### Crystals of space group P3m1 that contain sulfur and their calculated lattice parameter a, shear modulus and elastic constant C13

The table below contains 11 crystals of space group P3m1 that contain sulfur, together with their lattice parameter a, shear modulus and elastic constant C13 as calculated in SevenNet 0.13.0 with SevenNet-l3i5+D3(BJ).

```
crystal,a (Å),shear modulus (GPa),C13 (GPa)
CdHgS2,4.178,12,44.0
In4Se3S,4.007,12,13.6
Be3Cd3Se5S,3.887,13,43.1
HfSnSe3S,3.739,19,16.2
Ga4Se3S,3.735,14,13.4
Al4Se3S,3.693,14,10.6
ZrHfSn2Se2S6,3.677,18,13.4
Ga3InS4,3.664,13,8.5
TiSn2Se3S3,3.657,20,15.8
HfSeS,3.655,25,17.5
TiSnSe3S,3.649,18,19.5
```

The lattice parameter a is largest for CdHgS2, at 4.178 Å, and smallest for TiSnSe3S, at 3.649 Å. On the whole, a larger lattice parameter a goes together with a lower shear modulus in this table. The tendency does not hold for every pair. For HfSnSe3S, the lattice parameter a is larger than for Ga3InS4 (3.739 Å and 3.664 Å), but the shear modulus is higher (19 GPa and 13 GPa). For Al4Se3S 3.693 Å, Ga4Se3S 3.735 Å, In4Se3S 4.007 Å, where one element is replaced by the next one down its group, the lattice parameter a increases at each step.